Calculated values of the density, formation energy and volume per atom for 12 crystals with the spinel structure are collected in the table. The calculations used PET-OMat-S in UPET. One column is not a calculated result: the mean atomic mass, which is fixed by the formula.

```json
[
  {"crystal": "MgAl2S4", "density (g/cm³)": 2.55, "mean atomic mass (u)": 29.50, "formation energy (eV/atom)": -1.19, "volume per atom (Å³)": 19.177},
  {"crystal": "MgSc2S4", "density (g/cm³)": 2.63, "mean atomic mass (u)": 34.64, "formation energy (eV/atom)": -1.79, "volume per atom (Å³)": 21.895},
  {"crystal": "CaTi2S4", "density (g/cm³)": 2.85, "mean atomic mass (u)": 37.72, "formation energy (eV/atom)": -1.43, "volume per atom (Å³)": 22.017},
  {"crystal": "MgCo2S4", "density (g/cm³)": 3.83, "mean atomic mass (u)": 38.63, "formation energy (eV/atom)": -0.64, "volume per atom (Å³)": 16.760},
  {"crystal": "Cr2CuS4", "density (g/cm³)": 4.14, "mean atomic mass (u)": 42.25, "formation energy (eV/atom)": -0.64, "volume per atom (Å³)": 16.956},
  {"crystal": "Mn2NiS4", "density (g/cm³)": 4.48, "mean atomic mass (u)": 42.40, "formation energy (eV/atom)": -0.62, "volume per atom (Å³)": 15.727},
  {"crystal": "Fe2NiS4", "density (g/cm³)": 4.77, "mean atomic mass (u)": 42.66, "formation energy (eV/atom)": -0.44, "volume per atom (Å³)": 14.865},
  {"crystal": "Co2CuS4", "density (g/cm³)": 4.84, "mean atomic mass (u)": 44.24, "formation energy (eV/atom)": -0.43, "volume per atom (Å³)": 15.161},
  {"crystal": "Mn2ZnSe4", "density (g/cm³)": 5.34, "mean atomic mass (u)": 70.16, "formation energy (eV/atom)": -0.51, "volume per atom (Å³)": 21.831},
  {"crystal": "CuIr2S4", "density (g/cm³)": 7.84, "mean atomic mass (u)": 82.32, "formation energy (eV/atom)": -0.38, "volume per atom (Å³)": 17.442},
  {"crystal": "Co2NiTe4", "density (g/cm³)": 7.68, "mean atomic mass (u)": 98.14, "formation energy (eV/atom)": -0.21, "volume per atom (Å³)": 21.209},
  {"crystal": "Cr2AgTe4", "density (g/cm³)": 6.30, "mean atomic mass (u)": 103.18, "formation energy (eV/atom)": -0.21, "volume per atom (Å³)": 27.174}
]
```

The formation energy and the volume per atom show no clear relation in this table. Of all the crystals listed, Cr2AgTe4 has the largest volume per atom (27.174 Å³) and Fe2NiS4 the smallest (14.865 Å³).